**Calculated change in volume per atom and distance to the site's neighbours of point defects in crystals that contain indium**

Calculations with PBE in the unnamed code supplied the change in volume per atom and distance to the site's neighbours of the 8 point defects in crystals that contain indium shown in the table.

```
crystal,crystal structure,defect,change in volume (%),mean distance to neighbours (Å)
InMo3Te3,P6_3/m,16.7% Se,-1.638,2.6739
In3Sn,Cmmm,"Zn-doped, cell of 32 atoms",-1.114,3.3153
Ga2InAs2P,P3m1,5.56% S,0.120,2.5900
Zn2InAgSe4,Cm,"Sn-doped, cell of 32 atoms",0.733,2.7229
InTlP2,Cm,"25% Ge, −2% biaxial strain in the (11-20) plane",0.948,2.6465
NaSrIn3P4,P-43m,"Cd-doped, cell of 36 atoms",1.251,2.5627
GaInCu2O4,P-3m1,"Zn-doped, cell of 32 atoms",1.255,1.9114
InAlN2,Cm,16.7% Cd,3.583,2.2487
```

As the change in volume per atom increases, the distance to the site's neighbours tends to decrease. Take Zn-doped In3Sn and InMo3Te3 with 16.7% Se. The change in volume per atom of Zn-doped In3Sn is larger, -1.114 % against -1.638 %, but its distance to the site's neighbours, 3.3153 Å, is larger than that of InMo3Te3 with 16.7% Se, 2.6739 Å. Of all entries, the largest distance to the site's neighbours belongs to Zn-doped In3Sn (3.3153 Å) and the smallest distance to the site's neighbours to Zn-doped GaInCu2O4 (1.9114 Å).